We calculated the Poisson's ratio, bulk modulus, volume per atom and elastic constant C11 of 9 crystals with the rock-salt structure at the CHGNet 0.3.0 level with the chgnet package. The values are listed in the table below.

```
crystal  Poisson's ratio  bulk modulus (GPa)  volume per atom (Å³)  C11 (GPa)
TaN                0.483               295.1                10.844      339.9
HgS                0.457                61.0                21.743       66.2
YAs                0.398                66.2                24.754      107.4
YSb                0.403                52.9                30.017       82.1
CdO                0.353               104.1                13.647      146.6
YP                 0.375                88.8                22.870      148.2
YBi                0.375                46.9                31.982       67.8
VN                 0.473               219.8                 8.783      284.4
HfN                0.414               248.2                11.638      324.8
```

On the whole, the elastic constant C11 tends to be higher where the bulk modulus is higher. The trend does not hold for HgS and YSb. The bulk modulus is higher for HgS (61.0 GPa) than for YSb (52.9 GPa), but the elastic constant C11 of HgS, 66.2 GPa, is lower than the 82.1 GPa of YSb.